### Crystals that contain titanium and their elastic constant C12, mean nearest-neighbour distance and shear modulus

Set out below are the elastic constant C12, mean nearest-neighbour distance and shear modulus of 14 crystals that contain titanium. Every value was calculated with UPET 0.3.1, using PET-OMat-S.

```
crystal    structure  C12 (GPa)  mean nearest-neighbour distance (Å)  shear modulus (GPa)
Ti2AlRu      Heusler         90                                2.715                 29.6
Ti2SiGe        P-6m2         78                                2.599                 36.9
Ti2CuMo       P4/mmm        128                                2.700                 37.0
TiCo2Hg      Heusler        139                                2.630                 40.9
TiTa3Si4       Pm-3m         45                                2.570                 42.0
TiCo2W        P4/mmm        111                                2.591                 56.1
TiWSe2         P-3m1         84                                2.590                 81.5
Ba2ZrTiO6       P4mm         81                                2.197                 83.9
TiNbSi         P-62m         97                                2.592                 90.6
TiSi4C5         P3m1        101                                1.911                107.7
TiCrAlC       P6_3mc         56                                2.183                108.6
TiSi4C5          R3m         98                                1.907                120.4
Ti2MoCN2        P3m1        160                                2.117                130.3
Zr2Ti2CN3        R3m        144                                2.205                145.9
```

The shear modulus ranges from 29.6 GPa for Ti2AlRu to 145.9 GPa for Zr2Ti2CN3. A higher shear modulus tends to go with a smaller mean nearest-neighbour distance in this table. The tendency does not hold for Zr2Ti2CN3 and TiSi4C5 (P3m1). Although the shear modulus of Zr2Ti2CN3 is higher (145.9 GPa as against 107.7 GPa), its mean nearest-neighbour distance of 2.205 Å is larger than the 1.911 Å of TiSi4C5 (P3m1). The 5 crystals that contain carbon have a mean shear modulus of 122.6 GPa, the remainder one of 55.4 GPa.

The calculations leave open whether every crystal considered here can be produced, and certain of them are known only as hypothetical structures.